### Crystals that contain antimony: mean nearest-neighbour distance, Young's modulus and formation energy

Listed here are 15 crystals that contain antimony with their mean nearest-neighbour distance, Young's modulus and formation energy, each obtained from a PET-MAD-S 1.6+D3(BJ) calculation in UPET.

```
crystal,structure,mean nearest-neighbour distance (Å),Young's modulus (GPa),formation energy (eV/atom)
Al4SbAs3,P-43m,2.489,92.67,-0.472
Al2Ga2SbAs3,Amm2,2.472,92.44,-0.413
Al4SbAs3,Amm2,2.478,90.76,-0.471
Al2SbP,R3m,2.446,86.39,-0.375
Al6Sb3As2P,Cm,2.476,82.86,-0.371
In4SbP3,Amm2,2.577,67.61,-0.273
In4SbAsP2,Pmm2,2.603,66.95,-0.293
Al2Ga3InSb6,Cm,2.659,66.19,-0.207
Bi3SbSe6,R3m,2.872,50.12,-0.408
Sb4Te2Se3S,Pm,2.789,48.42,-0.204
Bi2Sb2TeSe3S2,Cm,2.800,46.62,-0.318
SbAsTe2Se,Cm,2.848,46.50,-0.115
CsHgSb,P6_3/mmc,3.215,37.30,-0.470
Sb2TeSI2,Pmn2_1,2.800,25.53,-0.454
Sb2Te3,Pnma,2.872,23.83,-0.114
```

Among these crystals, Al4SbAs3 (P-43m) has the highest Young's modulus (92.67 GPa) and Sb2Te3 the lowest (23.83 GPa). Where the Young's modulus is higher, the mean nearest-neighbour distance is usually smaller. For Al4SbAs3 (P-43m) and Al2SbP, things go the other way: Al4SbAs3 (P-43m) leads in Young's modulus with 92.67 GPa against 86.39 GPa, but its mean nearest-neighbour distance is larger, at 2.489 Å compared with 2.446 Å.